Crystals of four elements and their formation energies

We calculated the formation energies of 8 crystals of four elements with PBEsol, using SIESTA 5.4.2, and the results are listed below. We list the mean atomic mass for reference. It is obtained from the formula alone.

```
crystal	structure	formation energy (eV/atom)	mean atomic mass (u)
GaSbAsN	Pm	0.081	70.1
TiMo2SnS8	C2/m	-0.907	51.2
CaZnGaPt	R3m	-0.643	92.6
La2CdNiO6	R3	-2.306	54.5
Al4Ga3In3Sb10	Pm	-0.096	94.0
Zr2HfNbS8	Pmm2	-1.440	59.2
Sc2TaNbO8	P2	-3.293	41.0
Na3SbAs2Br2	Fmm2	-0.676	62.5
```

Among these crystals, GaSbAsN has the highest formation energy (0.081 eV/atom) and Sc2TaNbO8 the lowest (-3.293 eV/atom). If you compare pairs of crystals, the one with the higher mean atomic mass mostly also has the higher formation energy. The tendency does not hold for CaZnGaPt and GaSbAsN. The mean atomic mass of CaZnGaPt is 92.6 u and that of GaSbAsN is 70.1 u, but the formation energy of CaZnGaPt (-0.643 eV/atom) is lower than that of GaSbAsN (0.081 eV/atom). Crystals that contain gallium (3 of them) have a mean formation energy of -0.219 eV/atom, whereas the other crystals average -1.724 eV/atom.